We report the change in volume per atom and distance to the site's neighbours of 17 cadmium-doped crystals, calculated at the PBEsol level with VASP.

| crystal | crystal structure | defect | change in volume (%) | mean distance to neighbours (Å) |
|---|---|---|---|---|
| LaAlO3 | R-3c | Cd-doped, cell of 40 atoms | 4.456 | 2.1351 |
| MgZn2O3 | Cm | Cd-doped, cell of 36 atoms | 1.838 | 2.1685 |
| GaIn3N4 | Pm | Cd-doped, cell of 32 atoms | 2.012 | 2.2487 |
| Sc5AlN6 | P2/m | Cd-doped, cell of 24 atoms | 1.421 | 2.3617 |
| Cu2ZnSnS4 | I-4 | Cd-doped, +2% biaxial strain in the (001) plane, cell of 32 atoms | 2.243 | 2.5170 |
| Al2CoRu | Heusler | Cd-doped, cell of 32 atoms | 1.708 | 2.5892 |
| GaIn4As5 | R3m | Cd-doped, cell of 30 atoms | -0.377 | 2.6045 |
| Pd2Si | I4/mmm | Cd-doped, +1.5% biaxial strain in the (001) plane, cell of 24 atoms | 1.079 | 2.7357 |
| GaAlSb2 | R3m | Cd-doped, +2.4% biaxial strain in the (0001) plane, cell of 28 atoms | -0.045 | 2.7730 |
| Ag2Au7 | P-31m | Cd-doped, cell of 27 atoms | 0.524 | 2.8834 |
| Al3Ag | C2/m | Cd-doped, cell of 36 atoms | 0.863 | 2.8840 |
| InAu2Bi | P-6m2 | Cd-doped, cell of 32 atoms | -0.304 | 2.8928 |
| InPd | R-3m | Cd-doped, cell of 32 atoms | -0.323 | 2.9386 |
| CuI | wurtzite | Cd-doped, cell of 36 atoms | 2.777 | 2.9598 |
| Sb2Te3 | C2/m | Cd-doped, cell of 30 atoms | -0.491 | 3.0756 |
| In | bcc | Cd-doped, cell of 32 atoms | -0.379 | 3.1687 |
| InTe | I4/mcm | Cd-doped, cell of 32 atoms | -1.180 | 3.4508 |

The change in volume per atom ranges from -1.180 % for Cd-doped InTe to 4.456 % for Cd-doped LaAlO3. As a general tendency, the change in volume per atom is smaller in crystals whose distance to the site's neighbours is larger. An exception appears for Cd-doped CuI and Cd-doped GaIn4As5, where Cd-doped CuI has the larger distance to the site's neighbours (2.9598 Å against 2.6045 Å) but a larger change in volume per atom (2.777 % against -0.377 %). For the 6 crystals that contain indium, the change in volume per atom averages -0.092 %. The other crystals average 1.488 %. The distance to the site's neighbours hardly separates Cd-doped LaAlO3 (2.1351 Å) from Cd-doped MgZn2O3 (2.1685 Å), whereas the change in volume per atom does (4.456 % versus 1.838 %).